Using SevenNet-0+D3(BJ) within SevenNet, we calculated the volume per atom and lattice parameter b of 6 crystals of space group P2/m that contain chlorine. The results are collected in the table. The mean atomic mass is fixed by the chemical formula and therefore does not depend on the calculations.

| crystal | volume per atom (Å³) | mean atomic mass (u) | b (Å) |
|---|---|---|---|
| NaMgHCl2 | 17.412 | 23.84 | 3.477 |
| MgZnCl4 | 21.951 | 38.58 | 3.590 |
| ZnCdCl4 | 23.602 | 53.27 | 3.698 |
| Mg2Br3Cl | 25.810 | 53.96 | 3.777 |
| CaZnCl4 | 24.242 | 41.21 | 3.785 |
| CaMgCd2Cl8 | 24.938 | 47.73 | 3.838 |

Crystals with a higher mean atomic mass tend to have a larger volume per atom. This tendency is not without exceptions. Although ZnCdCl4 has the higher mean atomic mass (53.27 u against 41.21 u for CaZnCl4), its volume per atom of 23.602 Å³ is smaller than that of CaZnCl4, 24.242 Å³.